Computed with MACE-MPA-0 (MACE): formation energy and mean nearest-neighbour distance for 12 crystals that contain cobalt. The mean atomic mass column is taken from the formula, not calculated. These results say nothing about whether each crystal can be synthesised, and a few of them exist only on paper.

| crystal | structure | formation energy (eV/atom) | mean atomic mass (u) | mean nearest-neighbour distance (Å) |
|---|---|---|---|---|
| Co3Au3Sn2 | Amm2 | 0.153 | 125.6 | 2.6166 |
| CoSb2 | Pnnm | -0.174 | 100.8 | 2.5421 |
| TaNbCo2Ru2 | Imm2 | -0.153 | 99.0 | 2.5652 |
| CoAg | Cmmm | 0.489 | 83.4 | 2.6636 |
| CoRu | Cmcm | 0.151 | 80.0 | 2.4257 |
| Al2CoPt | P2_1 | -0.753 | 77.0 | 2.4501 |
| TaNb2Co8Ni | Pmm2 | -0.201 | 74.7 | 2.5669 |
| CoCuRu | P3m1 | 0.207 | 74.5 | 2.5322 |
| Mn3Co3SbAsP | P-6 | -0.290 | 63.3 | 2.3433 |
| Co2Cu | CdI2 type | 0.074 | 60.5 | 2.4614 |
| CoNiAsP | Pmm2 | -0.337 | 55.9 | 2.3421 |
| Mn2CoNiP2 | Pmn2_1 | -0.638 | 48.2 | 2.2469 |

Crystals with a larger mean nearest-neighbour distance mostly have a higher mean atomic mass too. CoCuRu breaks the pattern relative to CoRu, with a larger mean nearest-neighbour distance (2.5322 Å vs 2.4257 Å) but a lower mean atomic mass (74.5 u vs 80.0 u). The mean nearest-neighbour distance ranges from 2.2469 Å for Mn2CoNiP2 to 2.6636 Å for CoAg.